Below are PET-MAD-S 1.6 values of volume per atom, lattice parameter b, Poisson's ratio and bulk modulus for 6 crystals of space group P-1 that contain fluorine, obtained with UPET 0.3.1.

| crystal | volume per atom (Å³) | b (Å) | Poisson's ratio | bulk modulus (GPa) |
|---|---|---|---|---|
| KTlAs2F12 | 14.5 | 4.9075 | 0.285 | 20.41 |
| AlAgPt2F12 | 12.9 | 5.2797 | 0.241 | 29.47 |
| HfNF | 13.5 | 5.5697 | 0.319 | 114.52 |
| AgGeF6 | 13.1 | 5.0555 | 0.258 | 28.13 |
| RbKAs2F12 | 14.4 | 4.9009 | 0.265 | 20.17 |
| AlCuPt2F12 | 12.1 | 5.3367 | 0.229 | 37.87 |

The volume per atom ranges from 12.1 Å³ for AlCuPt2F12 to 14.5 Å³ for KTlAs2F12. A larger volume per atom tends to go with a higher Poisson's ratio. KTlAs2F12 and HfNF run against this trend. The volume per atom of KTlAs2F12 is larger (14.5 Å³ against 13.5 Å³), but its Poisson's ratio is lower (0.285 against 0.319).